Calculated mean nearest-neighbour distance and density for crystals of space group P6_3/mmc

The table lists mean nearest-neighbour distance and density for 7 crystals of space group P6_3/mmc, calculated at the SevenNet-0 level with SevenNet. The mean atomic mass is not a calculated result but follows from the formula.

\begin{tabular}{lrrr}
\hline
crystal & mean atomic mass (u) & mean nearest-neighbour distance (Å) & density (g/cm³) \\
\hline
Au2Bi & 201 & 2.96 & 14.798 \\
Ni3Sn & 74 & 2.56 & 9.483 \\
Al5Co2 & 36 & 2.39 & 4.332 \\
InAgO2 & 64 & 2.14 & 6.853 \\
GaBiO3 & 65 & 2.05 & 7.837 \\
YAlO3 & 33 & 1.95 & 4.499 \\
MoB2 & 39 & 1.94 & 7.037 \\
\hline
\end{tabular}

In general, the mean atomic mass is higher where the density is higher. The tendency does not hold for YAlO3 and Al5Co2. With a higher density (4.499 g/cm³ against 4.332 g/cm³), YAlO3 still has a lower mean atomic mass (33 u against 36 u). More room per atom makes Al5Co2 less dense than YAlO3 even though its atoms are heavier. The volumes per atom are 13.84 Å³ and 12.10 Å³, and density is the mean atomic mass divided by the volume per atom. Au2Bi has the highest density in the table (14.798 g/cm³), and Al5Co2 has the lowest density (4.332 g/cm³).